The table lists the shortest interatomic distances of 11 crystals that contain rhodium, calculated with PBEsol in the unnamed plane-wave code. Mean atomic masses are obtained from the formulas, independently of any calculation.

| crystal | structure | shortest distance (Å) | mean atomic mass (u) |
|---|---|---|---|
| AgRhS2O8 | C2/m | 1.451 | 34 |
| Rb2LiRhF6 | Fm-3m | 1.990 | 39 |
| RhB | NiAs type | 2.042 | 57 |
| AlRh | CsCl type | 2.574 | 65 |
| RhSi | P2_1/c | 2.405 | 65 |
| Mn3Rh | Cu3Au type | 2.513 | 67 |
| Rh3Si2 | P-3m1 | 2.375 | 73 |
| Rh2Ge | Pnma | 2.471 | 93 |
| YRh | CsCl type | 2.930 | 96 |
| MoRh | Pmma | 2.685 | 99 |
| InRh | CsCl type | 2.762 | 109 |

The mean atomic mass and the shortest interatomic distance tend to rise together. An exception: Rh3Si2, with a higher mean atomic mass than AlRh (73 u against 65 u), has a shortest interatomic distance of 2.375 Å, which is smaller than the 2.574 Å of AlRh. In the table, YRh has the largest shortest interatomic distance, at 2.930 Å, and AgRhS2O8 has the smallest shortest interatomic distance, at 1.451 Å.